## Minimum direct gap, elastic constant C12 and elastic constant C44 for a set of crystals with the half-Heusler structure

This entry collects calculated values of the minimum direct gap, elastic constant C12 and elastic constant C44 for 8 crystals with the half-Heusler structure. All calculations were carried out in CP2K at the LDA level.

| crystal | minimum direct gap (eV) | C12 (GPa) | C44 (GPa) |
|---|---|---|---|
| CsKS | 2.7 | 15 | 3.3 |
| CsKSe | 2.4 | 13 | 3.4 |
| CsKTe | 2.2 | 11 | 3.4 |
| TiCoAs | 2.2 | 129 | 104.4 |
| ZrCoAs | 2.0 | 109 | 87.2 |
| TiCoBi | 1.7 | 90 | 46.0 |
| TiNiGe | 1.4 | 119 | 105.1 |
| TiNiSi | 1.3 | 122 | 113.7 |

The elastic constant C44 and the minimum direct gap tend to move in opposite directions: where the elastic constant C44 is higher, the minimum direct gap is mostly smaller. An exception is TiCoAs compared with TiCoBi: its elastic constant C44 is higher, 104.4 GPa against 46.0 GPa, yet its minimum direct gap, 2.2 eV, is larger than the 1.7 eV of TiCoBi. Going down the group in the series CsKS 2.7 eV, CsKSe 2.4 eV, CsKTe 2.2 eV, the minimum direct gap falls at each step.